# Calculated maximum gap near the Fermi level and substitution energy: bismuth-doped crystals

What the table holds is the maximum gap near the Fermi level and substitution energy of 10 bismuth-doped crystals, and every value comes from a PBE calculation run in CP2K.

```
crystal    crystal structure                                                             defect  max. gap near the Fermi level (eV)  substitution energy (eV)
SrMg2FeH8              P-3m1                                         Bi-doped, cell of 36 atoms                                 0.8                      3.89
GaSe                       –                                  Bi-doped, sheet, cell of 36 atoms                                 1.6                      2.36
ZnSe                   I-4m2  Bi-doped, −1% biaxial strain in the (001) plane, cell of 32 atoms                                 0.6                      3.08
SrSnO3      cubic perovskite                                         Bi-doped, cell of 40 atoms                                 1.1                      2.35
Hf3TeS5                    –                                  Bi-doped, sheet, cell of 36 atoms                                 0.3                      2.46
Cd6SeS5                 P3m1                                         Bi-doped, cell of 36 atoms                                 1.1                      2.11
Si3N4                 P6_3/m                                         Bi-doped, cell of 28 atoms                                 1.5                      8.56
SiC              zinc blende                                         Bi-doped, cell of 54 atoms                                 1.6                      6.49
ZnHgC2O6                 R-3                                         Bi-doped, cell of 40 atoms                                 1.7                     -1.14
Li2TaNbO6               Amm2                                         Bi-doped, cell of 40 atoms                                 1.7                      9.11
```

Knowing the substitution energy of one of these crystals wouldn't let us guess its maximum gap near the Fermi level with any confidence. The 3 crystals that contain oxygen have a mean maximum gap near the Fermi level of 1.5 eV, and the rest a mean of 1.1 eV.

The defects are neutral, and their energies are for atoms exchanged with the pure elements.